A table of mean nearest-neighbour distance, density and formation energy for crystals that contain gallium

Using SevenNet-0 in SevenNet, we calculated the mean nearest-neighbour distance, density and formation energy of 7 crystals that contain gallium, and the results are listed below. The mean atomic mass is not a calculated result. It follows directly from the formula.

| crystal | structure | mean atomic mass (u) | mean nearest-neighbour distance (Å) | density (g/cm³) | formation energy (eV/atom) |
|---|---|---|---|---|---|
| Cs2Ga2SO3 | R-3m | 60.7 | 2.3175 | 4.45 | −1.564 |
| BaAlGaO3F2 | P-62c | 40.0 | 1.9620 | 4.85 | −2.891 |
| Zn2GaAgS4 | I-42m | 54.6 | 2.3556 | 4.28 | −0.650 |
| ScAlGa2O6 | R-3 | 30.7 | 1.9429 | 5.00 | −2.539 |
| Ga3Ge2BiS8 | C222 | 58.6 | 2.4744 | 4.55 | −0.261 |
| Zn3GaInO6 | R3m | 43.3 | 2.0008 | 5.85 | −1.604 |
| GaNi2Bi | Pmn2_1 | 99.0 | 2.5276 | 10.14 | −0.175 |

On the whole, mean nearest-neighbour distance and formation energy go together here: where the mean nearest-neighbour distance is larger, the formation energy is usually higher too. Counterexample: BaAlGaO3F2, mean nearest-neighbour distance 1.9620 Å, formation energy −2.891 eV/atom, against ScAlGa2O6, mean nearest-neighbour distance 1.9429 Å, formation energy −2.539 eV/atom. The mean nearest-neighbour distance is larger for BaAlGaO3F2, the formation energy lower. The largest mean nearest-neighbour distance in the table belongs to GaNi2Bi (2.5276 Å). The smallest mean nearest-neighbour distance belongs to ScAlGa2O6 (1.9429 Å).